Calculated minimum direct gap and mean nearest-neighbour distance of crystals that contain silicon

Calculations with ABINIT at the WC level furnish the minimum direct gap and mean nearest-neighbour distance of the 11 crystals that contain silicon collected in the following table. Do not count the mean atomic mass among the results. You can work it out from the formula.

\begin{tabular}{lrrr}
\hline
crystal & minimum direct gap (eV) & mean nearest-neighbour distance (Å) & mean atomic mass (u) \\
\hline
SiO2 (C222\_1) & 5.74 & 1.61 & 20 \\
SiO2 (P3\_121) & 6.12 & 1.61 & 20 \\
SiO2 (P3\_221) & 6.11 & 1.61 & 20 \\
SiO2 (Fd-3m) & 5.65 & 1.61 & 20 \\
SiO2 (P6\_222) & 5.88 & 1.61 & 20 \\
CaSiO3 (cubic perovskite) & 5.02 & 1.93 & 23 \\
SiGeO4 (Cmmm) & 3.08 & 1.81 & 27 \\
Si5Ge (I-4m2) & 0.50 & 2.36 & 36 \\
Si5Ge (P3m1) & 1.37 & 2.36 & 36 \\
ZrSiC2 (P6\_3mc) & 0.83 & 1.97 & 36 \\
Si5Sn (I-4m2) & 0.21 & 2.40 & 43 \\
\hline
\end{tabular}

For SiO2 (P3_121) the minimum direct gap is 6.12 eV. No crystal in the table goes above that. For Si5Sn it is 0.21 eV, and none goes below. The mean atomic mass and the minimum direct gap tend to move in opposite directions in this table. A crystal with a higher mean atomic mass will most often have a smaller minimum direct gap. A few may break the pattern. Compare two groups. Group one: the 7 crystals that contain oxygen, with a mean minimum direct gap of 5.37 eV. Group two: the rest, with 0.73 eV.